## Computed values of mean nearest-neighbour distance and density of states near the Fermi level: films with (110) faces that contain bismuth

Values of mean nearest-neighbour distance and density of states near the Fermi level are given for 7 films with (110) faces that contain bismuth. All were calculated with PBEsol in GPAW 26.7.0.

| crystal | crystal structure | film | mean nearest-neighbour distance (Å) | DOS within 0.2 eV of the Fermi level (states/eV per atom) |
|---|---|---|---|---|
| GaBi(110) | zinc blende | 6.7 Å | 2.7360 | 0.2 |
| MgCuBi(110) | half-Heusler | 11.2 Å | 2.6817 | 0.2 |
| ScBi(110) | rock salt | 14.7 Å | 2.9330 | 0.3 |
| NaBi(110) | P4/mmm | 4.8 Å | 3.1974 | 0.3 |
| Au3Sn2Bi(110) | – | 15 Å, Bi at the surface | 2.9944 | 0.4 |
| LiBi(110) | P4/mmm | 9.4 Å | 3.0228 | 0.5 |
| PbBi(110) | P4/mmm | 9.8 Å | 3.3275 | 0.6 |

MgCuBi(110) has the smallest mean nearest-neighbour distance in the table, at 2.6817 Å. The largest mean nearest-neighbour distance, 3.3275 Å, is found for PbBi(110). The table shows a tendency for the mean nearest-neighbour distance to be larger in crystals whose density of states near the Fermi level is higher. An exception is Au3Sn2Bi(110): its density of states near the Fermi level is higher than that of NaBi(110) (0.4 states/eV per atom against 0.3 states/eV per atom), but its mean nearest-neighbour distance is smaller (2.9944 Å against 3.1974 Å).